Films with (11-20) faces: electron affinity, ionisation energy and band gap

The table lists the electron affinity, ionisation energy and band gap of 6 films with (11-20) faces, calculated with PBEsol in VASP.

```
crystal             crystal structure                    film  electron affinity (eV)  ionisation energy (eV)  band gap (eV)
Zn4SeS3(11-20)                   P3m1                   3.8 Å                   3.172                     6.1            2.9
LiAgCl2(11-20)                    R3m                   8.0 Å                   3.738                     6.5            2.8
Al3Ga2B5N10(11-20)                  –  7 Å, Ga at the surface                   3.236                     5.2            2.0
AlInSe3(11-20)                    R3c                  10.0 Å                   4.937                     5.8            0.8
AlIn3N4(11-20)                   P3m1                   8.6 Å                   4.768                     5.4            0.6
Ge2TeSe(11-20)                    R3m                   8.2 Å                   4.152                     4.7            0.6
```

The mean band gap is 1.1 eV for the 3 crystals that contain aluminium and 2.1 eV for all others. Electron affinity and band gap mostly move in opposite directions in this set. Compare AlInSe3(11-20) and Ge2TeSe(11-20): electron affinity 4.937 eV and 4.152 eV, band gap 0.8 eV and 0.6 eV. Despite the larger electron affinity, AlInSe3(11-20) has the larger band gap.